12 crystals of space group Amm2 that contain germanium were calculated with MACE-MPA-0 in MACE 0.3.16. The table gives their volume per atom, formation energy and density. The mean atomic mass is derived from the composition alone, not from the calculations. These results say nothing about whether each crystal can be made. Some exist only on paper so far.

<table>
<tr><th>crystal</th><th>volume per atom (Å³)</th><th>mean atomic mass (u)</th><th>formation energy (eV/atom)</th><th>density (g/cm³)</th></tr>
<tr><td>NbWSi2Ge2</td><td>14.9</td><td>80</td><td>-0.2569</td><td>8.9</td></tr>
<tr><td>TaWSi2Ge2</td><td>14.7</td><td>94</td><td>-0.2033</td><td>10.6</td></tr>
<tr><td>CdAu2GeSe4</td><td>27.5</td><td>112</td><td>-0.1659</td><td>6.8</td></tr>
<tr><td>Ba2SiGe</td><td>32.6</td><td>94</td><td>-0.4981</td><td>4.8</td></tr>
<tr><td>Mn5NiGeSn</td><td>13.3</td><td>66</td><td>-0.0161</td><td>8.2</td></tr>
<tr><td>Si5Ge3</td><td>21.4</td><td>45</td><td>0.0111</td><td>3.5</td></tr>
<tr><td>Zr3GeO8</td><td>11.5</td><td>40</td><td>-2.9635</td><td>5.7</td></tr>
<tr><td>Y2Re4SiGeC2</td><td>16.0</td><td>105</td><td>-0.4204</td><td>10.9</td></tr>
<tr><td>Ti2Si3Ge</td><td>14.6</td><td>42</td><td>-0.3460</td><td>4.8</td></tr>
<tr><td>ZrHfGe2O8</td><td>10.9</td><td>45</td><td>-2.4735</td><td>6.9</td></tr>
<tr><td>WMoSi3Ge</td><td>13.9</td><td>73</td><td>-0.3222</td><td>8.7</td></tr>
<tr><td>Ge3Pb4C</td><td>28.4</td><td>132</td><td>0.5946</td><td>7.7</td></tr>
</table>

A higher mean atomic mass tends to go with a larger volume per atom in this set. TaWSi2Ge2 and Si5Ge3 go against this: TaWSi2Ge2 has the higher mean atomic mass (94 u against 45 u), yet its volume per atom is smaller, 14.7 Å³ against 21.4 Å³. Likewise, CdAu2GeSe4 has a higher mean atomic mass than Ba2SiGe, with 112 u against 94 u, but a smaller volume per atom, with 27.5 Å³ against 32.6 Å³.